### Ionisation energy and mean nearest-neighbour distance calculated for sheets that contain molybdenum

The table below lists the ionisation energy and mean nearest-neighbour distance of 8 sheets that contain molybdenum, all calculated with r2SCAN in GPAW 26.7.0.

| crystal | ionisation energy (eV) | mean nearest-neighbour distance (Å) |
|---|---|---|
| Mo2TeSe3 | 5.376 | 2.5591 |
| Nb2WMoSe8 | 5.603 | 2.5487 |
| MoSe2 | 5.580 | 2.5309 |
| WMoTe2S2 | 5.259 | 2.5150 |
| HfMoSnS6 | 5.937 | 2.4658 |
| WMoSe2S2 | 5.715 | 2.4444 |
| Mo2SeS3 | 5.965 | 2.4238 |
| MoO3 | 8.954 | 1.7501 |

There is a general tendency for the mean nearest-neighbour distance to be smaller where the ionisation energy is higher. This does not hold for Nb2WMoSe8 compared with WMoTe2S2. With a higher ionisation energy, 5.603 eV versus 5.259 eV, Nb2WMoSe8 nonetheless has a larger mean nearest-neighbour distance, 2.5487 Å versus 2.5150 Å. Splitting the table into the 5 crystals that contain selenium and the rest gives mean values of ionisation energy of 5.648 eV and 6.717 eV, respectively. Of all entries, WMoTe2S2 has the lowest ionisation energy at 5.259 eV, whereas MoO3 reaches 8.954 eV, the highest ionisation energy listed.